Table of densities for crystals of three elements

VASP 6.6.1 was used with PBE to calculate densities. The calculations cover 12 crystals of three elements. The table below gives the results. The chemical formula alone gives the mean atomic mass. It is listed for reference, not as a calculated result.

| crystal | structure | density (g/cm³) | mean atomic mass (u) |
|---|---|---|---|
| GeSnO4 | F-43m | 2.8 | 42.6 |
| K2MnF4 | I4/mmm | 2.9 | 29.9 |
| Na4TaO4 | I4/m | 4.0 | 37.4 |
| LiInO | P4_222 | 4.4 | 45.9 |
| Al12Cu3Pt | Im-3m | 4.9 | 44.3 |
| SrCu2As2 | Fmmm | 6.2 | 72.9 |
| GaInTe2 | R-3m | 6.4 | 109.9 |
| TiMoN | C2 | 7.2 | 52.6 |
| Co2Cu2N | P4/mmm | 7.8 | 51.8 |
| NdMn6Ge6 | P6/mmm | 7.9 | 70.0 |
| CoAuSe4 | P2_1/c | 8.0 | 95.3 |
| NiAuBi2 | P-3m1 | 12.1 | 168.4 |

As a rule, the density is higher in crystals whose mean atomic mass is higher. Compare SrCu2As2 with Co2Cu2N. The mean atomic mass is 72.9 u for SrCu2As2 and 51.8 u for Co2Cu2N, so it is higher for SrCu2As2. The density is 6.2 g/cm³ for SrCu2As2 and 7.8 g/cm³ for Co2Cu2N, which is lower for SrCu2As2. Density is mean atomic mass over volume per atom. SrCu2As2 has the heavier atoms, so its lower density comes from its volume. Each atom of SrCu2As2 occupies 19.5 Å³ on average, and each atom of Co2Cu2N occupies 11.0 Å³.